I calculated the effective hole mass, minimum direct gap and effective electron mass of 6 crystals that contain selenium with optB88-vdW, using VASP, and collected the results in the following table. All crystals had first been relaxed with r2SCAN, and these structures were then used for the calculations. The mean atomic mass was not calculated in the runs. It was worked out from the chemical formula.

```
crystal,structure,hole mass (mₑ),mean atomic mass (u),minimum direct gap (eV),electron mass (mₑ)
K3NaSe2O6,P-3,2.25,33,4.711,1.36
Mg2HgSe2S,Cmc2_1,0.44,73,1.521,0.18
Mg2PbSe2S,Cmc2_1,1.12,74,2.443,0.97
MgZnCd2Se4,Cm,0.25,79,0.951,0.10
Y2Se3,Immm,0.38,83,1.830,0.43
ZrHf2SnSe8,I-42m,0.45,100,0.790,0.62
```

I found that a larger effective hole mass usually went together with a larger effective electron mass. The trend was broken by Mg2HgSe2S and Y2Se3: although the effective hole mass of Mg2HgSe2S (0.44 mₑ) was larger than that of Y2Se3 (0.38 mₑ), its effective electron mass (0.18 mₑ) was smaller than that of Y2Se3 (0.43 mₑ). K3NaSe2O6 came out with the largest effective hole mass, 2.25 mₑ, and MgZnCd2Se4 with the smallest effective hole mass, 0.25 mₑ.